The table below lists the work function, density of states near the Fermi level and mean nearest-neighbour distance of 11 films with (001) faces that contain copper, all calculated with PBEsol in Quantum ESPRESSO.

```
crystal          crystal structure                     film  work function (eV)  DOS within 0.2 eV of the Fermi level (states/eV per atom)  mean nearest-neighbour distance (Å)
Cu2AuO6(001)                     –   7 Å, Cu at the surface                 6.8                                                        1.8                               1.9673
CoNiCu(001)                      –  11 Å, Ni at the surface                 4.8                                                        1.1                               2.4023
CuSe2(001)                    Pa-3                    9.1 Å                 5.1                                                        0.7                               2.4040
Co2NiCu2(001)                 Immm                   12.4 Å                 4.4                                                        1.2                               2.4149
Al2Cu3(001)                   C2/m                    4.2 Å                 4.5                                                        0.5                               2.4488
Cu(001)                        fcc                   19.6 Å                 4.7                                                        0.3                               2.5051
AlCu2Ru2(001)                    –   7 Å, Cu at the surface                 4.8                                                        1.1                               2.5561
Ga2Cu(001)                  P4/mmm                   17.3 Å                 4.8                                                        0.4                               2.5616
Cu2AuSn(001)                  Cmcm                    8.8 Å                 4.6                                                        0.3                               2.6754
InCu2Ag2Sn(001)                  –  13 Å, In at the surface                 4.4                                                        0.4                               2.6868
Cu2Ag2SnSb(001)                  –  13 Å, Sb at the surface                 4.7                                                        0.4                               2.6886
```

In most cases, a crystal with a higher density of states near the Fermi level showed a smaller mean nearest-neighbour distance. InCu2Ag2Sn(001) and Cu(001) were one exception. Although InCu2Ag2Sn(001) had the higher density of states near the Fermi level (0.4 states/eV per atom, against 0.3 states/eV per atom for Cu(001)), its mean nearest-neighbour distance of 2.6868 Å was larger than the 2.5051 Å of Cu(001). The mean nearest-neighbour distance ranged from 1.9673 Å for Cu2AuO6(001) up to 2.6886 Å for Cu2Ag2SnSb(001).